## Computed values of maximum atomic spin moment, volume per atom and density for crystals that contain iron

The following table contains maximum atomic spin moment, volume per atom and density for 8 crystals that contain iron. The values were calculated with the unnamed plane-wave code at the r2SCAN+rVV10 level. The mean atomic mass is not a result of the calculations but follows directly from the formula.

| crystal | structure | mean atomic mass (u) | max. spin moment of an atom (μB) | volume per atom (Å³) | density (g/cm³) |
|---|---|---|---|---|---|
| MnFe7 | Fm-3m | 55.73 | 3.5 | 12.33 | 7.51 |
| FeNi | CsCl type | 57.27 | 3.1 | 11.37 | 8.36 |
| FeNi3 | Cu3Au type | 57.98 | 3.2 | 10.74 | 8.97 |
| Fe4Co3Pd | Im-3m | 63.32 | 3.2 | 12.03 | 8.74 |
| Ga2Fe2Se5 | P-3m1 | 71.78 | 3.6 | 21.95 | 5.43 |
| FeBr2 | CdI2 type | 71.88 | 3.6 | 24.60 | 4.85 |
| FeBr3 | R-3 | 73.89 | 3.9 | 27.08 | 4.53 |
| Fe4Co3Pt | Im-3m | 74.41 | 3.1 | 12.12 | 10.19 |

Crystals with a larger maximum atomic spin moment tend to have a lower density. An exception is formed by FeNi3 and FeNi: the maximum atomic spin moment of FeNi3 (3.2 μB) is larger than that of FeNi (3.1 μB), yet its density (8.97 g/cm³) is higher than that of FeNi (8.36 g/cm³).